For 13 point defects in crystals that contain gold, the substitution energy and density of states near the Fermi level were calculated with PBEsol using the unnamed code, and the results are collected in the table below.

```
crystal,crystal structure,defect,substitution energy (eV),DOS within 0.4 eV of the Fermi level (states/eV per atom)
In3Ni5AgAu7,Amm2,"Al-doped, cell of 32 atoms",-0.7,0.616
MnAlFeAu,F-43m,"Co-doped, cell of 32 atoms",-0.6,0.609
Ag6Au7,R-3m,"Cd-doped, cell of 52 atoms",-0.4,0.262
AuPt,WC type,"Cu-doped, cell of 36 atoms",-0.4,0.582
K2AuBr4,P4/mmm,"Rb-doped, cell of 28 atoms",0.0,0.295
CaAu2Ge2,I4/mmm,"Sb-doped, cell of 25 atoms",0.2,0.299
In2CoAu2,P3m1,"Ga-doped, cell of 30 atoms",0.2,0.737
Ti3Au,Pm-3n,"Mn-doped, cell of 32 atoms",0.3,1.010
Ta3Au,Pm-3n,"W-doped, cell of 32 atoms",0.5,1.095
Nb3Au2,I4/mmm,"Cu-doped, cell of 25 atoms",0.5,0.644
ThAu,Cmcm,"Hf-doped, cell of 24 atoms",0.6,0.978
ThAl2Au2,P4/nmm,"Cu-doped, cell of 30 atoms",0.9,0.422
Au2PdSn3,R-3c,"Ag-doped, cell of 24 atoms",1.0,0.358
```

W-doped Ta3Au has the highest density of states near the Fermi level in the table, at 1.095 states/eV per atom, whereas the lowest density of states near the Fermi level belongs to Cd-doped Ag6Au7, at 0.262 states/eV per atom. No clear trend links the density of states near the Fermi level to the substitution energy in these results.

Each defect is neutral, and its energy is calculated with the pure elements as the source or sink of atoms.